# Values of effective electron mass and volume per atom in a set of crystals of four elements

For 8 crystals of four elements, the effective electron mass and volume per atom were calculated with r2SCAN+rVV10 using the unnamed code, and the results are collected below.

```
crystal     structure  electron mass (mₑ)  volume per atom (Å³)
MgCdPb2O4        I4mm               0.378                  17.5
Zr3SnPb2O9      P-3m1               0.307                  14.3
LiH3CO3        Pna2_1               2.885                   9.2
MgGe3Sn2O6       Pmm2               0.524                  15.3
CuPb2TeO6        I4/m               1.446                  12.8
AlGaAg2S4        Aem2               0.209                  21.3
CaHfAl2O6      P4/mmm               0.588                   9.6
Zr2SnPbO6        Pmm2               0.353                  14.4
```

The volume per atom is usually smaller where the effective electron mass is larger. MgCdPb2O4 runs against this trend: its effective electron mass is larger than that of Zr3SnPb2O9 (0.378 mₑ against 0.307 mₑ), yet its volume per atom is larger (17.5 Å³ against 14.3 Å³). Of all entries, AlGaAg2S4 has the largest volume per atom, at 21.3 Å³, and LiH3CO3 the smallest volume per atom, at 9.2 Å³.